### Table of formation energy, volume per atom, maximum zone-centre phonon frequency without LO shift and density for crystals that contain selenium

Each row gives one of 7 crystals that contain selenium. The columns hold the formation energy, volume per atom, maximum zone-centre phonon frequency without LO shift and density, as calculated with PBEsol in VASP.

| crystal | structure | formation energy (eV/atom) | volume per atom (Å³) | max. phonon at Γ, no LO shift (cm⁻¹) | density (g/cm³) |
|---|---|---|---|---|---|
| HgPbTeSe | Pmm2 | −0.14 | 36.78 | 135.7 | 6.93 |
| CoSe | NiAs type | −0.22 | 13.94 | 251.6 | 8.21 |
| In2TeSe | R-3m | −0.35 | 26.82 | 123.0 | 6.75 |
| P2SeO2 | I4/mmm | −0.39 | 12.21 | 482.0 | 4.70 |
| ZnCd3Se4 | Pm | −0.57 | 26.68 | 207.4 | 5.59 |
| LiHSe | Pmc2_1 | −0.64 | 17.67 | 2311.0 | 2.72 |
| Na2CaSe2 | Ibam | −1.27 | 29.58 | 270.9 | 2.74 |

In this table, the formation energy tends to be higher where the density is higher. CoSe and HgPbTeSe do not fit the tendency. The density is 8.21 g/cm³ for CoSe and 6.93 g/cm³ for HgPbTeSe. The formation energy is −0.22 eV/atom for CoSe and −0.14 eV/atom for HgPbTeSe, so the formation energy of CoSe is lower.

Of all entries, HgPbTeSe shows the highest formation energy (−0.14 eV/atom). The lowest formation energy belongs to Na2CaSe2 (−1.27 eV/atom). LiHSe and Na2CaSe2 have nearly the same density, at 2.72 g/cm³ and 2.74 g/cm³. Their formation energy differs clearly, at −0.64 eV/atom and −1.27 eV/atom.